**Calculated distance to the site's neighbours and change in volume per atom of point defects in crystals that contain bismuth**

The table lists the distance to the site's neighbours and change in volume per atom of 12 point defects in crystals that contain bismuth, calculated with SevenNet-0 in SevenNet.

| crystal | crystal structure | defect | mean distance to neighbours (Å) | change in volume (%) |
|---|---|---|---|---|
| Bi2SeO2 | I4/mmm | Sb-doped, cell of 25 atoms | 3.600 | 1.7 |
| YbMg2BiSb | P3m1 | 25% K | 3.431 | 3.4 |
| TlBiTe2 | R-3m | Ca-doped, cell of 28 atoms | 3.291 | -1.0 |
| Bi | R-3m | 3.12% Pb | 3.204 | 0.0 |
| NaBiS2 | R-3m | As-doped, cell of 28 atoms | 2.948 | 1.0 |
| ScFeBi2O6 | R3 | 16.7% Cl | 2.929 | 22.2 |
| BiSeO | I4/mmm | N-doped, cell of 30 atoms | 2.317 | 0.5 |
| CuBiTeO | P4/nmm | N-doped, cell of 32 atoms | 2.312 | 0.5 |
| Zn2BiSbO6 | R-3 | F-doped, cell of 30 atoms | 2.185 | 1.7 |
| ScFe2BiO6 | R3 | Ti-doped, cell of 40 atoms | 2.027 | -0.4 |
| Li2NbBiO6 | R3 | Mo-doped, cell of 40 atoms | 1.975 | -0.4 |
| Bi2SiO5 | Cmc2_1 | Ga-doped, cell of 32 atoms | 1.856 | 2.6 |

No clear connection between the change in volume per atom and the distance to the site's neighbours appears in these data. Splitting the table gives a mean distance to the site's neighbours of 2.400 Å for the 8 crystals that contain oxygen and 3.219 Å for all others. The distance to the site's neighbours is largest for Sb-doped Bi2SeO2 (3.600 Å) and smallest for Ga-doped Bi2SiO5 (1.856 Å).